Below are 11 lutetium-doped crystals with their substitution energy and distance to the site's neighbours. The values come from calculations with PBE, run in VASP.

| crystal | crystal structure | defect | substitution energy (eV) | mean distance to neighbours (Å) |
|---|---|---|---|---|
| La3Y | P6_3/mmc | Lu-doped, cell of 24 atoms | 0.01 | 3.704 |
| LaSi2 | I4_1/amd | Lu-doped, cell of 30 atoms | 0.89 | 3.176 |
| ScCd3 | P6_3/mmc | Lu-doped, cell of 24 atoms | 0.02 | 3.171 |
| LaAl2Ge2 | P-3m1 | Lu-doped, cell of 30 atoms | 0.82 | 3.027 |
| BaZr2PbO6 | Pmm2 | Lu-doped, cell of 40 atoms | 1.36 | 2.856 |
| BaO2 | I4/mmm | Lu-doped, cell of 24 atoms | -1.04 | 2.581 |
| YTaO4 | P2/c | Lu-doped, cell of 24 atoms | -0.05 | 2.368 |
| BaCaF4 | R-3m | Lu-doped, cell of 24 atoms | 1.58 | 2.357 |
| SrCu2O2 | I4_1/amd | Lu-doped, cell of 30 atoms | 0.45 | 2.305 |
| Ca2SiCO6 | R32 | Lu-doped, cell of 40 atoms | 1.12 | 2.276 |
| LaYAl2O6 | R32 | Lu-doped, cell of 40 atoms | 0.11 | 2.238 |

Of these crystals, Lu-doped BaCaF4 has the highest substitution energy, at 1.58 eV. Lu-doped BaO2 has the lowest substitution energy, at -1.04 eV. Sorting these crystals by substitution energy gives no clear order in distance to the site's neighbours.

Each defect is neutral. Its energy assumes atoms are exchanged with the pure elements.